Summary of calculated maximum atomic spin moment, substitution energy and distance to the site's neighbours in vanadium-doped crystals

This table covers 7 vanadium-doped crystals. The maximum atomic spin moment, substitution energy and distance to the site's neighbours shown for each were computed with r2SCAN+D3(BJ), and the runs were done in VASP 6.6.1.

```
crystal,crystal structure,defect,max. spin moment of an atom (μB),substitution energy (eV),mean distance to neighbours (Å)
ZrHf3Se3S5,Cm,"V-doped, cell of 24 atoms",1.4,2.933,2.486
ZrPt2Se6,P-3m1,"V-doped, cell of 36 atoms",1.8,2.485,2.585
TiSnS4,P-3m1,"V-doped, cell of 24 atoms",1.2,1.865,2.419
HfTiS4,P3m1,"V-doped, cell of 24 atoms",1.2,1.829,2.417
TiTe2,CdI2 type,"V-doped, cell of 27 atoms",2.0,1.155,2.755
SiS2,CdI2 type,"V-doped, cell of 27 atoms",1.1,-0.417,2.364
SnS2,CdI2 type,"V-doped, cell of 27 atoms",1.2,-0.550,2.428
```

The distance to the site's neighbours and the maximum atomic spin moment tend to move in the same direction here, so crystals with a larger distance to the site's neighbours generally have a larger maximum atomic spin moment. For the defect energies, the defects are neutral and atoms are exchanged with the pure elements.